Table of density of states near the Fermi level and surface energy for films with (001) faces

The table below gives the density of states near the Fermi level and surface energy of 8 films with (001) faces, calculated with LDA in GPAW.

```json
[
  {"crystal": "FeNi4(001)", "crystal structure": "Immm", "film": "6.1 Å", "DOS within 0.2 eV of the Fermi level (states/eV per atom)": 1.76, "surface energy (J/m²)": 2.98},
  {"crystal": "Ta3Nb2(001)", "crystal structure": "C2/m", "film": "10.3 Å", "DOS within 0.2 eV of the Fermi level (states/eV per atom)": 1.22, "surface energy (J/m²)": 2.75},
  {"crystal": "Nb(001)", "crystal structure": "bcc", "film": "14.7 Å", "DOS within 0.2 eV of the Fermi level (states/eV per atom)": 1.15, "surface energy (J/m²)": 2.74},
  {"crystal": "Ni3Sn4(001)", "crystal structure": "C2/m", "film": "5.0 Å", "DOS within 0.2 eV of the Fermi level (states/eV per atom)": 0.69, "surface energy (J/m²)": 1.10},
  {"crystal": "Al5Co2(001)", "crystal structure": "C2/m", "film": "17.8 Å", "DOS within 0.2 eV of the Fermi level (states/eV per atom)": 0.48, "surface energy (J/m²)": 1.60},
  {"crystal": "Ga2Cu(001)", "crystal structure": "P4/mmm", "film": "11.5 Å", "DOS within 0.2 eV of the Fermi level (states/eV per atom)": 0.39, "surface energy (J/m²)": 1.18},
  {"crystal": "Al(001)", "crystal structure": "fcc", "film": "22.1 Å", "DOS within 0.2 eV of the Fermi level (states/eV per atom)": 0.39, "surface energy (J/m²)": 1.16},
  {"crystal": "ScSb(001)", "crystal structure": "rock salt", "film": "11.5 Å", "DOS within 0.2 eV of the Fermi level (states/eV per atom)": 0.20, "surface energy (J/m²)": 0.72}
]
```

Crystals with a higher density of states near the Fermi level tend to have a higher surface energy as well. Ni3Sn4(001) is an exception: its density of states near the Fermi level is higher than that of Ga2Cu(001) (0.69 states/eV per atom against 0.39 states/eV per atom), yet its surface energy is lower (1.10 J/m² against 1.18 J/m²).